**Crystals that contain oxygen and their calculated maximum zone-centre phonon frequency without LO shift and band gap**

The following table contains maximum zone-centre phonon frequency without LO shift and band gap for 9 crystals that contain oxygen. The values were calculated with VASP at the PBEsol level.

\begin{tabular}{lrr}
\hline
crystal & max. phonon at Γ, no LO shift (cm⁻¹) & band gap (eV) \\
\hline
VGeO4 (Cmmm) & 798 & 0.00 \\
ZrO (rock salt) & 400 & 0.00 \\
SrW2O6 (P-31m) & 626 & 0.00 \\
ScAlCO (P6\_3mc) & 806 & 1.17 \\
SrTiSnPbO6 (P4mm) & 745 & 1.73 \\
Sr2PtSO6 (C2/m) & 739 & 1.86 \\
Ta2O5 (Pbam) & 1012 & 2.94 \\
MgCO3 (R-3c) & 1448 & 4.96 \\
CsClO3 (R3m) & 899 & 5.23 \\
\hline
\end{tabular}

The highest maximum zone-centre phonon frequency without LO shift in the table is found for MgCO3 (1448 cm⁻¹), the lowest for ZrO (400 cm⁻¹). The band gap is mostly larger where the maximum zone-centre phonon frequency without LO shift is higher. This tendency is not followed by VGeO4 and Sr2PtSO6. Although VGeO4 has the higher maximum zone-centre phonon frequency without LO shift (798 cm⁻¹ against 739 cm⁻¹), its band gap is smaller (0.00 eV against 1.86 eV).